How films with (001) faces compare in electron affinity, minimum direct gap and mean nearest-neighbour distance

The table below lists the electron affinity, minimum direct gap and mean nearest-neighbour distance of 7 films with (001) faces, all calculated with vdW-DF-C09 in SIESTA.

| crystal | crystal structure | film | electron affinity (eV) | minimum direct gap (eV) | mean nearest-neighbour distance (Å) |
|---|---|---|---|---|---|
| RbAg2Br3(001) | – | 10 Å, Ag at the surface | 5.112 | 1.60 | 2.9694 |
| NaClO3(001) | P2_1/m | 18.7 Å | 2.028 | 4.61 | 1.7222 |
| LiBeAs(001) | P4/nmm | 18.2 Å | 1.924 | 1.23 | 2.4478 |
| RbK2Br3(001) | – | 10 Å, K at the surface | 1.197 | 4.56 | 3.3061 |
| RbBr(001) | – | 10 Å, Rb at the surface | 0.897 | 4.63 | 3.3828 |
| CsCl(001) | rock salt | 13.8 Å | 0.467 | 5.08 | 3.3772 |
| Cs2RbBr3(001) | – | 10 Å, Cs at the surface | 0.367 | 4.80 | 3.4132 |

No crystal here has a mean nearest-neighbour distance above that of Cs2RbBr3(001), 3.4132 Å, and none falls below that of NaClO3(001), 1.7222 Å. Sort the crystals by mean nearest-neighbour distance, and their electron affinities mostly run the other way. With a mean nearest-neighbour distance of 2.9694 Å, RbAg2Br3(001) outranks NaClO3(001) at 1.7222 Å. Its electron affinity, however, comes out larger: 5.112 eV for RbAg2Br3(001) against 2.028 eV for NaClO3(001).